Numerical experiment: maximum zone-centre phonon frequency without LO shift and minimum direct gap of crystals of space group I4/m that contain oxygen

Recorded below are the maximum zone-centre phonon frequency without LO shift and minimum direct gap of 8 crystals of space group I4/m that contain oxygen. Every value was calculated with r2SCAN using the unnamed code.

| crystal | max. phonon at Γ, no LO shift (cm⁻¹) | minimum direct gap (eV) |
|---|---|---|
| Sr2ZrHfO6 | 819.1 | 4.502 |
| Zr4HfO10 | 667.8 | 4.185 |
| Sr2HfSnO6 | 806.7 | 4.986 |
| Ba2TaBiO6 | 777.0 | 3.054 |
| ZrTiPb2O6 | 797.3 | 2.639 |
| MgCd2WO6 | 874.0 | 2.394 |
| LaTaPb2O6 | 789.4 | 2.288 |
| Ca2ZrTiO6 | 834.4 | 3.370 |

The maximum zone-centre phonon frequency without LO shift and the minimum direct gap show no evident connection here. The largest minimum direct gap belongs to Sr2HfSnO6 (4.986 eV) and the smallest to LaTaPb2O6 (2.288 eV).